Table of density and mean nearest-neighbour distance: crystals of three elements

The density and mean nearest-neighbour distance below were calculated for 11 crystals of three elements with r2SCAN, using VASP. Unlike the other columns, mean atomic mass is taken from the formula rather than calculated.

```
crystal   structure  density (g/cm³)  mean nearest-neighbour distance (Å)  mean atomic mass (u)
Ca2OF2         Cmmm            3.102                                 2.30                 26.83
Ca2Mn3O8       C2/m            4.128                                 1.94                 28.69
Tl3SbBr6      Fm-3m            5.077                                 3.08                121.43
Li2MgPb     Heusler            5.293                                 2.92                 61.35
Cd4Se3S        Pmm2            5.327                                 2.60                 89.83
TaV3O10          P1            5.451                                 1.75                 35.27
Zn5Cd3O8         Pm            6.108                                 2.00                 49.51
Zr2SeN2    P6_3/mmc            6.269                                 2.31                 57.89
AgTeSe2      I4/mmm            6.959                                 2.86                 98.35
TaNb5C6         R32            7.552                                 2.13                 59.80
NbWC           P3m1           12.085                                 2.15                 96.25
```

A higher mean atomic mass tends to go with a larger mean nearest-neighbour distance. Against this tendency, the mean atomic mass of Zn5Cd3O8 exceeds that of Ca2OF2 (49.51 u against 26.83 u), while its mean nearest-neighbour distance is smaller: 2.00 Å against 2.30 Å. Another exception: NbWC has a higher mean atomic mass than Li2MgPb (96.25 u against 61.35 u) and still a smaller mean nearest-neighbour distance (2.15 Å against 2.92 Å). The mean nearest-neighbour distance is largest for Tl3SbBr6, at 3.08 Å, and smallest for TaV3O10, at 1.75 Å.